## Calculated minimum direct gaps for crystals of three elements

Calculated quantities: minimum direct gaps. Set: 6 crystals of three elements. Method: r2SCANh. Program: VASP. Structures used in these calculations had been relaxed with r2SCAN. Unlike the other quantities, the mean atomic mass requires no calculation of the crystal. It is fixed by the formula.

```
crystal  structure  minimum direct gap (eV)  mean atomic mass (u)
Mg4ZnO5     I4/mmm                    5.391                    24
AgPO3          R-3                    2.514                    37
LiCdSb      P6_3mc                    0.926                    80
CaMgO2        Pmmn                    5.901                    24
TlSbS2        R-3m                    0.689                    98
CsCdP       P4/nmm                    1.232                    92
```

- Of all entries, CaMgO2 has the largest minimum direct gap, 5.901 eV, and TlSbS2 the smallest, 0.689 eV.
- A larger minimum direct gap is mostly accompanied by a lower mean atomic mass.
- The tendency does not hold for CsCdP compared with LiCdSb. Although the minimum direct gap of CsCdP is larger (1.232 eV against 0.926 eV), its mean atomic mass, 92 u, is higher than the 80 u of LiCdSb.
- Mean minimum direct gap: 4.602 eV for the 3 crystals that contain oxygen, 0.949 eV for the remaining crystals.